Using PET-MAD-S 1.6 in UPET, we calculated the estimated Vickers hardness and longitudinal speed of sound of 15 crystals of space group R3m that contain arsenic, which the table below summarizes. Calculations of this kind do not show whether all of these crystals can be made, and some exist only on paper.

```json
[
  {"crystal": "In7Sb6As", "estimated Vickers hardness (GPa)": 3.2, "longitudinal speed of sound (km/s)": 3.6},
  {"crystal": "In5As4N", "estimated Vickers hardness (GPa)": 3.8, "longitudinal speed of sound (km/s)": 4.1},
  {"crystal": "Al7Sb6As", "estimated Vickers hardness (GPa)": 4.2, "longitudinal speed of sound (km/s)": 4.7},
  {"crystal": "Al4Ga4Sb7As", "estimated Vickers hardness (GPa)": 4.3, "longitudinal speed of sound (km/s)": 4.3},
  {"crystal": "Al3GaSb3As", "estimated Vickers hardness (GPa)": 4.5, "longitudinal speed of sound (km/s)": 4.6},
  {"crystal": "Al7Sb5As2", "estimated Vickers hardness (GPa)": 4.6, "longitudinal speed of sound (km/s)": 4.8},
  {"crystal": "Ga7Sb6As", "estimated Vickers hardness (GPa)": 4.7, "longitudinal speed of sound (km/s)": 4.1},
  {"crystal": "Ga7Sb5As2", "estimated Vickers hardness (GPa)": 4.9, "longitudinal speed of sound (km/s)": 4.2},
  {"crystal": "Al5Sb2As2P", "estimated Vickers hardness (GPa)": 5.2, "longitudinal speed of sound (km/s)": 5.4},
  {"crystal": "Al2Ga2SbAs3", "estimated Vickers hardness (GPa)": 5.6, "longitudinal speed of sound (km/s)": 4.9},
  {"crystal": "Al3Ga2As5", "estimated Vickers hardness (GPa)": 6.0, "longitudinal speed of sound (km/s)": 5.3},
  {"crystal": "Al3Ga4As7", "estimated Vickers hardness (GPa)": 6.0, "longitudinal speed of sound (km/s)": 5.1},
  {"crystal": "AlGa4As5", "estimated Vickers hardness (GPa)": 6.1, "longitudinal speed of sound (km/s)": 4.9},
  {"crystal": "Ga7AsP6", "estimated Vickers hardness (GPa)": 7.3, "longitudinal speed of sound (km/s)": 5.7},
  {"crystal": "GaB6Sb2As5", "estimated Vickers hardness (GPa)": 12.9, "longitudinal speed of sound (km/s)": 6.4}
]
```

Of the crystals in the table, GaB6Sb2As5 has the highest longitudinal speed of sound (6.4 km/s) and In7Sb6As the lowest longitudinal speed of sound (3.6 km/s). The estimated Vickers hardness mostly increases together with the longitudinal speed of sound. Al7Sb6As departs from this trend. Its longitudinal speed of sound is higher than that of Ga7Sb6As (4.7 km/s against 4.1 km/s), yet its estimated Vickers hardness is lower (4.2 GPa against 4.7 GPa). A further exception involves Al5Sb2As2P and AlGa4As5: Al5Sb2As2P has the higher longitudinal speed of sound (5.4 km/s against 4.9 km/s for AlGa4As5), while its estimated Vickers hardness (5.2 GPa) is lower than that of AlGa4As5 (6.1 GPa). Going down the group (Al7Sb6As 4.7 km/s, Ga7Sb6As 4.1 km/s, In7Sb6As 3.6 km/s), the longitudinal speed of sound decreases at every step.